## Crystals of space group Fm-3m that contain oxygen: Young's modulus, bulk modulus and lattice parameter a

For a first look at crystals of space group Fm-3m that contain oxygen, the table shows the Young's modulus, bulk modulus and lattice parameter a of 13 of them, as calculated with PBE in the unnamed plane-wave code.

```
crystal,Young's modulus (GPa),bulk modulus (GPa),a (Å)
CsLiTa2O6,287.04,185.7,8.11
CaLaTi2O6,235.90,180.5,7.84
TaAlPb2O6,227.03,171.7,7.92
CaLaFe2O6,221.64,166.0,7.64
Ba2NbRuO6,218.17,165.2,8.15
NaYZr2O6,201.72,160.6,8.23
KHf2TiO6,207.26,157.7,8.22
KLaZr2O6,216.68,157.7,8.32
KHf2AlO6,179.57,147.8,8.25
Sr2MgWO6,202.74,130.4,7.99
Sr2MgMoO6,197.80,128.9,7.97
CaLaBi2O6,107.92,112.5,8.80
Sr2MgBiO6,134.47,104.2,8.26
```

Of all the crystals in the table, CaLaBi2O6 has the largest lattice parameter a, 8.80 Å, and CaLaFe2O6 has the smallest, 7.64 Å. As a general tendency, the lattice parameter a is smaller where the Young's modulus is higher. KLaZr2O6 and Sr2MgMoO6 go against this. With 216.68 GPa, KLaZr2O6 has the higher Young's modulus (for Sr2MgMoO6 it is 197.80 GPa), but the lattice parameter a of KLaZr2O6, 8.32 Å, is larger than that of Sr2MgMoO6, 7.97 Å. We find the same kind of exception for CsLiTa2O6 and CaLaFe2O6. With 287.04 GPa, CsLiTa2O6 has the higher Young's modulus, while CaLaFe2O6 has 221.64 GPa. The lattice parameter a of CsLiTa2O6, however, is larger: 8.11 Å against 7.64 Å for CaLaFe2O6.